### Volume per atom, maximum zone-centre phonon frequency without LO shift and density of states near the Fermi level of crystals with the cubic Laves structure from calculation

For 6 crystals with the cubic Laves structure, the volume per atom, maximum zone-centre phonon frequency without LO shift and density of states near the Fermi level given below were calculated with PW91 using SIESTA 5.4.2. The mean atomic mass was obtained from the chemical formula rather than from the calculations.

| crystal | volume per atom (Å³) | mean atomic mass (u) | max. phonon at Γ, no LO shift (cm⁻¹) | DOS within 0.2 eV of the Fermi level (states/eV per atom) |
|---|---|---|---|---|
| ZrW2 | 18.8 | 153.0 | 253.00 | 0.5 |
| LuAl2 | 19.3 | 76.3 | 428.36 | 0.6 |
| LaAl2 | 22.7 | 64.3 | 309.93 | 0.7 |
| BaAl2 | 25.9 | 63.8 | 237.86 | 0.5 |
| SrAl2 | 23.7 | 47.2 | 285.33 | 0.5 |
| ScAl2 | 18.3 | 33.0 | 468.40 | 0.6 |

A higher maximum zone-centre phonon frequency without LO shift tends to go with a smaller volume per atom in this table. LaAl2 and ZrW2 go against this tendency: LaAl2 has the higher maximum zone-centre phonon frequency without LO shift (309.93 cm⁻¹ against 253.00 cm⁻¹), yet its volume per atom, 22.7 Å³, is larger than that of ZrW2, 18.8 Å³. The largest volume per atom belongs to BaAl2, at 25.9 Å³. The smallest belongs to ScAl2, at 18.3 Å³.